## Crystals of two elements and their mean nearest-neighbour distance, effective electron mass, minimum optical phonon frequency and maximum zone-centre phonon frequency without LO shift

What follows is a table of 6 crystals of two elements with their mean nearest-neighbour distance, effective electron mass, minimum optical phonon frequency and maximum zone-centre phonon frequency without LO shift. None of the values is measured. All were calculated at the r2SCAN+D3(BJ) level using VASP 6.6.1.

```
crystal             mean nearest-neighbour distance (Å)  electron mass (mₑ)  min. optical phonon at Γ (cm⁻¹)  max. phonon at Γ, no LO shift (cm⁻¹)
AlSe (P-6m2)                                      2.442               0.683                             19.9                                 465.2
InSe (R3m)                                        2.644               0.116                             40.5                                 228.9
GaSe (R3m)                                        2.444               0.143                             59.1                                 313.8
Sb2O3 (Fd-3m)                                     1.987               0.563                             62.1                                 730.4
K2S (antifluorite)                                3.181               0.375                            134.4                                 179.0
Mg3P2 (P-3m1)                                     2.563               0.337                            164.2                                 356.2
```

No crystal in the table exceeds K2S in mean nearest-neighbour distance, which reaches 3.181 Å there, and none falls below Sb2O3, at 1.987 Å. On the whole, crystals with a higher maximum zone-centre phonon frequency without LO shift have a smaller mean nearest-neighbour distance, though there are exceptions. One exception is Mg3P2 compared with GaSe. Although the maximum zone-centre phonon frequency without LO shift of Mg3P2 is higher, at 356.2 cm⁻¹ against 313.8 cm⁻¹, its mean nearest-neighbour distance of 2.563 Å is larger than the 2.444 Å of GaSe.